The table below gives the change in volume per atom, distance to the site's neighbours and substitution energy of 8 point defects in crystals that contain sulfur, all calculated with r2SCAN in the unnamed plane-wave code.

\begin{tabular}{lrrrrr}
\hline
crystal & crystal structure & defect & change in volume (\%) & mean distance to neighbours (Å) & substitution energy (eV) \\
\hline
BeCd3S4 & P-43m & Se-doped, cell of 32 atoms & 0.9 & 2.2880 & 0.3 \\
AlAgHg2S4 & I-42m & Pb-doped, cell of 40 atoms & 2.8 & 2.8502 & 0.6 \\
Mg2ZnCd2S5 & Imm2 & Cl-doped, cell of 30 atoms & 2.0 & 2.6828 & 1.3 \\
In2S3 & R-3c & Re-doped, cell of 30 atoms & -1.7 & 2.4086 & 2.1 \\
Zn3HgS4 & P-4m2 & Sb-doped, +1.2\% biaxial strain in the (001) plane, cell of 32 atoms & 1.9 & 2.7275 & 2.2 \\
Cd5S4O & I-4m2 & P-doped, cell of 30 atoms & 0.3 & 2.5356 & 2.6 \\
Zn5Be2Se3S4 & R3m & Sb-doped, cell of 42 atoms & 1.1 & 2.4768 & 3.1 \\
ZnS & R3m & C-doped, cell of 40 atoms & -2.0 & 2.0640 & 6.3 \\
\hline
\end{tabular}

Of the crystals listed, Pb-doped AlAgHg2S4 has the largest change in volume per atom, at 2.8 %, and C-doped ZnS the smallest, at −2.0 %. There is a general tendency for the change in volume per atom to be larger in crystals with a larger distance to the site's neighbours. The tendency does not hold for Re-doped In2S3 and Se-doped BeCd3S4. With a distance to the site's neighbours of 2.4086 Å, Re-doped In2S3 exceeds Se-doped BeCd3S4 (2.2880 Å), while its change in volume per atom of −1.7 % is smaller than the 0.9 % of Se-doped BeCd3S4.

The energies given are for neutral defects, with atoms added or removed by exchange with the pure elements.